The following table gives the mean nearest-neighbour distance and band gap of 10 single layers. The values are results of optB88-vdW calculations carried out in SIESTA.

| crystal | mean nearest-neighbour distance (Å) | band gap (eV) |
|---|---|---|
| FeS | 2.1875 | 0.00 |
| WMoTe2S2 | 2.5667 | 0.00 |
| ZrWSe2S2 | 2.5258 | 0.00 |
| ZrSnSe2S2 | 2.6122 | 0.00 |
| TiSe2 | 2.5862 | 0.00 |
| FeCl3 | 2.4111 | 0.34 |
| ZrSe2 | 2.7105 | 0.57 |
| HfSe2 | 2.6889 | 0.74 |
| GaInO2 | 2.0669 | 0.85 |
| MoTeS | 2.5583 | 0.88 |

For WMoTe2S2 and MoTeS the mean nearest-neighbour distance is nearly equal (2.5667 Å, 2.5583 Å), while the band gap differs markedly (0.00 eV, 0.88 eV). The mean nearest-neighbour distance and the band gap show no evident connection here.